We calculated the mean nearest-neighbour distance, effective electron mass and effective hole mass of 7 sheets that contain lanthanum with PBE as implemented in VASP 6.6.1, and the values are collected in the table.

| crystal | mean nearest-neighbour distance (Å) | electron mass (mₑ) | hole mass (mₑ) |
|---|---|---|---|
| LaBiI6 | 3.13 | 3.951 | 2.5 |
| LaSnSbTe4 | 3.13 | 0.320 | 0.3 |
| LaBiSe2O | 2.62 | 0.143 | 0.1 |
| La2Bi2Se3SO2 | 2.59 | 0.131 | 0.1 |
| La2Bi2SeS3O2 | 2.56 | 0.120 | 0.2 |
| LaBiSeSO | 2.56 | 0.134 | 0.1 |
| LaBiS2O | 2.53 | 0.121 | 0.1 |

- The effective electron mass ranged from 0.120 mₑ for La2Bi2SeS3O2 to 3.951 mₑ for LaBiI6.
- In most cases, a larger effective electron mass was accompanied by a larger mean nearest-neighbour distance.
- For LaBiSeSO and La2Bi2Se3SO2, the relation was reversed: LaBiSeSO had the larger effective electron mass (0.134 mₑ, compared with 0.131 mₑ), yet its mean nearest-neighbour distance (2.56 Å) was smaller than that of La2Bi2Se3SO2 (2.59 Å).
- A mean effective electron mass of 0.127 mₑ was found for the 4 crystals that contain sulfur, against 1.471 mₑ for the others.